### Surface energy, ionisation energy and band gap of films that contain tin

Listed: 9 films that contain tin, with their surface energy, ionisation energy and band gap from PBE calculations in GPAW 26.7.0.

| crystal | crystal structure | film | surface energy (J/m²) | ionisation energy (eV) | band gap (eV) |
|---|---|---|---|---|---|
| HfSnO4(010) | Pnc2 | 9.8 Å | 1.76 | 7.605 | 2.311 |
| SnPb2SeS2(11-20) | P3m1 | 4.3 Å | 0.14 | 4.644 | 1.419 |
| MgSnAs2(110) | I-42d | 4.3 Å | 0.46 | 5.414 | 1.263 |
| HfSnS4(110) | Imma | 5.2 Å | 0.33 | 6.016 | 1.139 |
| ZnSn2O5(001) | Cmcm | 10.4 Å | 1.48 | 6.580 | 0.720 |
| Ge2SnTe2Se(11-20) | P3m1 | 8.4 Å | 0.21 | 4.768 | 0.711 |
| SnO2(001) | Pa-3 | 10.3 Å | 1.40 | 7.352 | 0.548 |
| Sn2TeS3(110) | Imm2 | 10.9 Å | 0.21 | 5.539 | 0.168 |
| PtSnSe4(110) | Imma | 5.4 Å | 0.38 | 5.291 | 0.145 |

Surface energy and ionisation energy mostly rise together: a higher surface energy usually means a higher ionisation energy. This does not hold for MgSnAs2(110) and HfSnS4(110). The surface energy of MgSnAs2(110), 0.46 J/m², exceeds the 0.33 J/m² of HfSnS4(110), but the ionisation energy of MgSnAs2(110) is lower: 5.414 eV against 6.016 eV.